# Calculated band gap and elastic constant C12 of crystals that contain tellurium

This table gives calculated values of band gap and elastic constant C12 for 11 crystals that contain tellurium. The calculations were done with PBE in GPAW. Unlike the other columns, the mean atomic mass is simply worked out from the formula of each crystal.

| crystal | structure | band gap (eV) | C12 (GPa) | mean atomic mass (u) |
|---|---|---|---|---|
| HgTe | P3_121 | 0.6 | 2 | 164.09 |
| NaAgTe | P4/nmm | 0.4 | 8 | 86.15 |
| MgCd3Te4 | P3m1 | 0.9 | 29 | 108.99 |
| Rb2TeBr6 | Fm-3m | 2.0 | 7 | 86.44 |
| Ge2PbTe3 | P-3m1 | 0.5 | 15 | 122.54 |
| GeSnTeSe | R3m | 0.4 | 20 | 99.48 |
| Ba4TeSe3 | Pm-3m | 1.8 | 12 | 114.23 |
| Zn2HgTeSe2 | P3m1 | 0.0 | 32 | 102.82 |
| HgTe | rock salt | 0.0 | 33 | 164.09 |
| ZnTe | rock salt | 0.0 | 37 | 96.49 |
| LuTe | rock salt | 0.0 | 15 | 151.28 |

The highest elastic constant C12 in this table is that of ZnTe, 37 GPa, while the lowest is that of HgTe (P3_121), 2 GPa. In most cases, a crystal whose elastic constant C12 is higher has a smaller band gap. Compare MgCd3Te4 with NaAgTe. Although MgCd3Te4 has the higher elastic constant C12 of the two (29 GPa and 8 GPa), its band gap of 0.9 eV is larger than the 0.4 eV of NaAgTe. As a rule, band gaps from PBE are smaller than measured band gaps.